The effective electron mass and minimum direct gap of 13 crystals of space group P6_3/mmc appear in the table that follows. They come from calculations with LDA, carried out in SIESTA 5.4.2. The mean atomic mass is simply worked out from the formula, and so stands apart from the calculated values.

| crystal | electron mass (mₑ) | minimum direct gap (eV) | mean atomic mass (u) |
|---|---|---|---|
| InS | 0.1 | 0.7 | 73 |
| SnO2 | 0.2 | 1.2 | 50 |
| ScInO3 | 0.3 | 2.4 | 42 |
| GeO2 | 0.3 | 2.4 | 35 |
| MgAgBO3 | 0.3 | 1.6 | 32 |
| RbMgBO3 | 0.4 | 4.3 | 28 |
| Zr2SN2 | 0.4 | 1.5 | 49 |
| KMgBO3 | 0.5 | 4.2 | 20 |
| LiYO2 | 0.5 | 3.4 | 32 |
| TiO2 | 0.9 | 3.3 | 27 |
| LiO | 0.9 | 2.1 | 11 |
| CO2 | 1.4 | 4.8 | 15 |
| LiNbO2 | 1.6 | 1.6 | 33 |

The effective electron mass and the mean atomic mass broadly move in opposite directions: the crystals with a larger effective electron mass are, for the most part, those with a lower mean atomic mass. This does not hold for every pair. Although the effective electron mass of LiNbO2 (1.6 mₑ) is larger than that of KMgBO3 (0.5 mₑ), the mean atomic mass of LiNbO2 is higher: 33 u against 20 u.